The following 18 elemental crystals are listed with their volume per atom and density, as calculated in the unnamed code with PBE.

\begin{tabular}{lrr}
\hline
crystal & volume per atom (Å³) & density (g/cm³) \\
\hline
Tl (Cmmm) & 33.94 & 10.0 \\
P (P-6c2) & 16.51 & 3.1 \\
Al (Ia-3d) & 23.67 & 1.9 \\
Zr (Immm) & 22.86 & 6.6 \\
Tl (Pm-3m) & 34.38 & 9.9 \\
Si (P6\_522) & 21.11 & 2.2 \\
Mo (P6/mmm) & 16.80 & 9.5 \\
La (I4/mmm) & 36.69 & 6.3 \\
Pd (P-6m2) & 15.35 & 11.5 \\
F (diamond) & 14.48 & 2.2 \\
Eu (hcp) & 42.08 & 6.0 \\
Fe (Fmmm) & 11.34 & 8.2 \\
Ge (P3\_212) & 20.03 & 6.0 \\
In (P-6m2) & 28.09 & 6.8 \\
Rb (Fmmm) & 93.47 & 1.5 \\
P (P4\_2/mmc) & 17.75 & 2.9 \\
Re (I4\_1/amd) & 16.48 & 18.8 \\
Sc (P-6m2) & 24.65 & 3.0 \\
\hline
\end{tabular}

The volume per atom of Rb, 93.47 Å³, is the largest in the table. That of Fe, 11.34 Å³, is the smallest. For these crystals, volume per atom and density are not related in any evident way. Density in g/cm³ is 1.6605 times the mean atomic mass in u divided by the volume per atom in Å³. For Mo and Re, volume per atom is almost the same (16.80 Å³, 16.48 Å³), while density is clearly not (9.5 g/cm³, 18.8 g/cm³).